**Table of mean nearest-neighbour distance, density and minimum optical phonon frequency for crystals of space group Pmm2**

Using GPAW and PBEsol, we obtained the mean nearest-neighbour distance, density and minimum optical phonon frequency of 13 crystals of space group Pmm2, listed in the table that follows.

| crystal | mean nearest-neighbour distance (Å) | density (g/cm³) | min. optical phonon at Γ (cm⁻¹) |
|---|---|---|---|
| Si3GeC4 | 1.90 | 3.941 | 212 |
| CaTi2PbO6 | 1.96 | 5.772 | 81 |
| CdGeCS | 2.12 | 5.407 | 95 |
| TaNb2VN4 | 2.16 | 9.715 | 185 |
| CaGeCS | 2.18 | 3.345 | 83 |
| GeSn2C | 2.24 | 6.361 | 80 |
| BeCd2HgSe4 | 2.44 | 6.232 | 26 |
| Al4SbAs3 | 2.49 | 3.866 | 65 |
| SrCdAsI | 2.82 | 4.117 | 17 |
| SrCdAsBr | 2.82 | 4.938 | 37 |
| ScZrTaV | 2.84 | 8.268 | 101 |
| Sn2SeS | 2.85 | 5.756 | -54 |
| SrCdAsCl | 2.87 | 5.001 | 16 |

Of all the entries, Si3GeC4 reaches the highest minimum optical phonon frequency (212 cm⁻¹), while Sn2SeS has the lowest minimum optical phonon frequency (-54 cm⁻¹). As a rule, though not a strict one, the mean nearest-neighbour distance decreases as the minimum optical phonon frequency increases. The trend does not hold for ScZrTaV and GeSn2C. Although the minimum optical phonon frequency of ScZrTaV is higher (101 cm⁻¹ versus 80 cm⁻¹), its mean nearest-neighbour distance (2.84 Å) is larger than that of GeSn2C (2.24 Å).

Negative entries in the phonon table denote imaginary frequencies, which indicate that the structure is not stable in this form.